Below you will find electron affinity, surface energy, minimum direct gap and mean nearest-neighbour distance of 19 films that contain sodium. The numbers come from PBEsol calculations run in GPAW.

| crystal | crystal structure | film | electron affinity (eV) | surface energy (J/m²) | minimum direct gap (eV) | mean nearest-neighbour distance (Å) |
|---|---|---|---|---|---|---|
| NaF(001) | rock salt | 6.9 Å | 1.093 | 0.29 | 5.7 | 2.31 |
| K4NaCl5(001) | I4/m | 12.3 Å | 1.282 | 0.13 | 5.0 | 2.95 |
| NaCl(110) | rock salt | 7.9 Å | 1.934 | 0.35 | 4.4 | 2.71 |
| NaBr(001) | rock salt | 14.8 Å | 2.171 | 0.14 | 4.2 | 2.94 |
| NaC(110) | I4_1/acd | 11.9 Å | 1.828 | 0.46 | 3.1 | 1.90 |
| NaYSO(11-20) | P3m1 | 6.4 Å | 2.114 | 0.47 | 2.8 | 2.18 |
| Na2Li2TeSe(11-20) | R3m | 4.7 Å | 2.013 | 0.25 | 2.5 | 2.68 |
| BaNa2S2(11-20) | P-3m1 | 11.4 Å | 2.024 | 0.55 | 2.4 | 2.82 |
| NaNO2(100) | Imm2 | 8.9 Å | 3.166 | 0.19 | 2.4 | 1.55 |
| NaGeNO(100) | Pca2_1 | 11.2 Å | 3.264 | 1.09 | 2.3 | 1.89 |
| Na4ZnCdS4(001) | I222 | 10.9 Å | 2.695 | 0.32 | 2.2 | 2.55 |
| Na2S(001) | Pnma | 12.5 Å | 1.988 | 0.41 | 1.9 | 2.71 |
| NaLaO2(11-20) | R-3m | 5.5 Å | 1.534 | 1.20 | 1.8 | 2.32 |
| NaS(11-20) | P6_3/mmc | 6.7 Å | 2.838 | 0.43 | 1.3 | 2.44 |
| Na3AlP2(001) | Ibam | 6.7 Å | 3.074 | 0.57 | 1.0 | 2.58 |
| Na2Se3(110) | Cmc2_1 | 11.6 Å | 3.873 | 0.22 | 0.9 | 2.64 |
| NaBiS2(010) | Fdd2 | 8.7 Å | 3.946 | 0.32 | 0.9 | 2.67 |
| NaLi5P2(11-20) | P3m1 | 4.3 Å | 2.195 | 0.54 | 0.6 | 2.47 |
| NaZnAs(100) | P4/nmm | 8.2 Å | 3.247 | 0.53 | 0.3 | 2.64 |

Sorting by minimum direct gap mostly sorts by electron affinity in reverse: crystals with a larger minimum direct gap generally show a smaller electron affinity. The trend breaks for NaBr(001) and NaLaO2(11-20). With 4.2 eV against 1.8 eV, the minimum direct gap of NaBr(001) is larger, while its electron affinity of 2.171 eV is larger than the 1.534 eV of NaLaO2(11-20). NaF(001) comes out on top for minimum direct gap with 5.7 eV, while NaZnAs(100) sits at the bottom with 0.3 eV.